I calculated the change in volume per atom, substitution energy and distance to the site's neighbours of 7 point defects in crystals that contain strontium with PET-OMat-S+D3(BJ), using UPET, and put the results in the table below.

```json
[
  {"crystal": "SrSe", "crystal structure": "rock salt", "defect": "Cl-doped, cell of 32 atoms", "change in volume (%)": -0.57, "substitution energy (eV)": -0.26, "mean distance to neighbours (Å)": 3.16},
  {"crystal": "SrSi2", "crystal structure": "P4_332", "defect": "As-doped, cell of 24 atoms", "change in volume (%)": 1.21, "substitution energy (eV)": -0.11, "mean distance to neighbours (Å)": 2.49},
  {"crystal": "Sr", "crystal structure": "fcc", "defect": "Ca-doped, cell of 27 atoms", "change in volume (%)": -0.94, "substitution energy (eV)": 0.07, "mean distance to neighbours (Å)": 4.15},
  {"crystal": "SrBe3O4", "crystal structure": "P-62c", "defect": "Ba-doped, cell of 48 atoms", "change in volume (%)": 1.04, "substitution energy (eV)": 0.41, "mean distance to neighbours (Å)": 2.91},
  {"crystal": "Sr2Ti3O8", "crystal structure": "C2/m", "defect": "Ta-doped, cell of 26 atoms", "change in volume (%)": 1.64, "substitution energy (eV)": 0.82, "mean distance to neighbours (Å)": 2.02},
  {"crystal": "SrF2", "crystal structure": "I4/mmm", "defect": "La-doped, −2.25% biaxial strain in the (001) plane, cell of 24 atoms", "change in volume (%)": 1.54, "substitution energy (eV)": 1.70, "mean distance to neighbours (Å)": 2.46},
  {"crystal": "Sr2ZrSnO6", "crystal structure": "I4/m", "defect": "Pb-doped, cell of 30 atoms", "change in volume (%)": 0.27, "substitution energy (eV)": 4.22, "mean distance to neighbours (Å)": 2.76}
]
```

As a rough trend, the entries with a larger change in volume per atom have a smaller distance to the site's neighbours. It doesn't hold for every pair. For Ba-doped SrBe3O4 I get a change in volume per atom of 1.04 % and a distance to the site's neighbours of 2.91 Å, for Pb-doped Sr2ZrSnO6 a change in volume per atom of 0.27 % and a distance to the site's neighbours of 2.76 Å, so Ba-doped SrBe3O4 has the larger change in volume per atom but its distance to the site's neighbours is larger. Ca-doped Sr has the largest distance to the site's neighbours in the table at 4.15 Å, and Ta-doped Sr2Ti3O8 has the smallest distance to the site's neighbours at 2.02 Å.

These are neutral defects. Their energies are for atoms exchanged with the pure elements.